VASP calculations with r2SCAN gave the distance to the site's neighbours, change in volume per atom and density of states near the Fermi level of the 10 point defects in crystals that contain nitrogen in the table.

```
crystal,crystal structure,defect,mean distance to neighbours (Å),change in volume (%),DOS within 0.4 eV of the Fermi level (states/eV per atom)
Ti3NbN4,Cmmm,25% C,2.13,1.6,0.354
Hf2CN,Pm,16.7% V,2.25,-3.5,0.301
HfTiN2,P4/nmm,6.25% C,2.21,0.5,0.359
ScN,rock salt,12.5% Hf,2.22,-0.3,0.102
Hf2Ta2CN3,P-6m2,"Zr-doped, cell of 32 atoms",2.29,0.3,0.297
ZrTiCN,P4mm,25% V,2.25,-4.2,0.316
TiN,rock salt,6.25% Sc,2.16,1.1,0.390
B7P3N4,R3m,25% C,1.68,1.2,0.088
Ti3NbCN3,R3m,16.7% O,2.20,0.5,0.443
HfNbCN,P3m1,11.1% W,2.20,-0.5,0.201
```

A larger distance to the site's neighbours generally goes with a smaller change in volume per atom here, though not in every case. An exception: Zr-doped Hf2Ta2CN3 has a larger distance to the site's neighbours than HfNbCN with 11.1% W (2.29 Å against 2.20 Å), yet its change in volume per atom is larger (0.3 % against −0.5 %). Ti3NbN4 with 25% C has the largest change in volume per atom in the table (1.6 %), and ZrTiCN with 25% V has the smallest change in volume per atom (−4.2 %).